Using VASP with HSE06, we computed band gap and maximum atomic spin moment for 10 crystals that contain fluorine. The values follow. These calculations use structures relaxed with PBEsol.

| crystal | structure | band gap (eV) | max. spin moment of an atom (μB) |
|---|---|---|---|
| MnCrN2F2 | Cmmm | 0.000 | 3.7 |
| MnCrN2F2 | Cmm2 | 0.000 | 3.9 |
| KVAgF6 | F-43m | 0.794 | 1.0 |
| KCrF3 | I4/mcm | 1.046 | 3.7 |
| KVF3 | cubic perovskite | 3.058 | 2.7 |
| Cs2MnH3F3 | Fmm2 | 3.111 | 3.0 |
| Rb2MnF4 | I4/mmm | 4.955 | 4.6 |
| KNiF3 | cubic perovskite | 5.246 | 1.8 |
| RbMnF3 | cubic perovskite | 5.513 | 4.6 |
| NaNiF3 | Cmcm | 6.059 | 1.8 |

Across these crystals, the maximum atomic spin moment says little about the band gap.

Calculations of this kind do not show whether all of these crystals can be made, and some exist only on paper.